**Summary of minimum direct gap and mean nearest-neighbour distance for crystals that contain titanium**

The table below lists the minimum direct gap and mean nearest-neighbour distance of 14 crystals that contain titanium, as calculated with r2SCAN in VASP. Unlike the other columns, the mean atomic mass derives from the chemical formula alone.

| crystal | structure | minimum direct gap (eV) | mean nearest-neighbour distance (Å) | mean atomic mass (u) |
|---|---|---|---|---|
| TiRuO3 | Cc | 1.03 | 1.9618 | 39.4 |
| TiSiO4 | Pmn2_1 | 2.03 | 1.8216 | 23.3 |
| Hf2TiO6 | Immm | 2.08 | 2.1199 | 55.6 |
| Ti3SnO8 | C2/m | 2.13 | 1.9646 | 32.5 |
| ZrTi2SiO8 | Cmmm | 2.23 | 1.8826 | 28.6 |
| TiSi3O8 | Immm | 2.25 | 1.7842 | 21.7 |
| BaCaTiO4 | I4mm | 2.47 | 2.1292 | 41.3 |
| ZrHfTi2O8 | Cmmm | 2.64 | 1.9897 | 41.1 |
| TiGeO4 | I-4m2 | 3.07 | 1.8975 | 30.7 |
| HfTi3O8 | P2 | 3.16 | 1.9008 | 37.5 |
| ZrTiGe2O8 | P2 | 3.24 | 1.9070 | 34.4 |
| LiTi2AlO6 | Pmm2 | 3.41 | 1.7947 | 22.6 |
| Zr3TiO8 | P-43m | 3.90 | 2.0030 | 37.5 |
| Sc2Ti2O7 | C2/m | 4.30 | 1.8762 | 27.1 |

The minimum direct gap ranges from 1.03 eV for TiRuO3 to 4.30 eV for Sc2Ti2O7. The minimum direct gap and the mean atomic mass of these crystals do not appear to be related in any clear way. These results do not indicate whether each crystal can actually be made, and some of the crystals exist only on paper.